This table covers 17 crystals that contain oxygen. Its columns show the minimum optical phonon frequency, density and maximum zone-centre phonon frequency without LO shift. Each value is the result of a calculation with PET-OMat-S, done in UPET.

```
crystal,structure,min. optical phonon at Γ (cm⁻¹),density (g/cm³),"max. phonon at Γ, no LO shift (cm⁻¹)"
AlGaRu4O8,F-43m,150.55,6.771,623.65
MgZnO2,P3m1,131.73,4.104,516.38
MgCuMo2O8,P2,101.89,5.054,795.18
LuTaO4,C2/c,99.65,9.699,800.28
ScInO3,P6_3/mmc,68.76,5.218,620.41
La2CoSiO6,P4/mmm,-51.58,6.831,828.28
Ca3VSbO7,I4mm,-63.43,4.231,738.80
BaSrV2O6,P-6m2,-97.59,5.065,666.88
CrW3O12,P4,-109.99,5.995,1002.32
ScTaO4,P-4m2,-118.69,7.415,661.26
ZnCoNiO4,Imma,-128.23,5.803,637.09
Ca3VBiO7,I4mm,-145.25,4.694,681.04
YNbO4,P2_1/c,-153.63,5.025,781.67
Y3CrO6,P-62m,-168.91,4.002,581.55
Zr3SiO4,Imm2,-225.42,5.979,488.09
Pr2TiCdO6,Fm-3m,-295.50,6.574,814.09
MnFeH2O4,Pmc2_1,-354.49,4.121,2955.55
```

AlGaRu4O8 has the highest minimum optical phonon frequency in the table, at 150.55 cm⁻¹. MnFeH2O4 has the lowest, at −354.49 cm⁻¹. Knowing the minimum optical phonon frequency of a crystal in this table tells you little about its density. Not every frequency in the table is a real one. The negative entries are imaginary frequencies. They signal that the structure is not stable in this arrangement.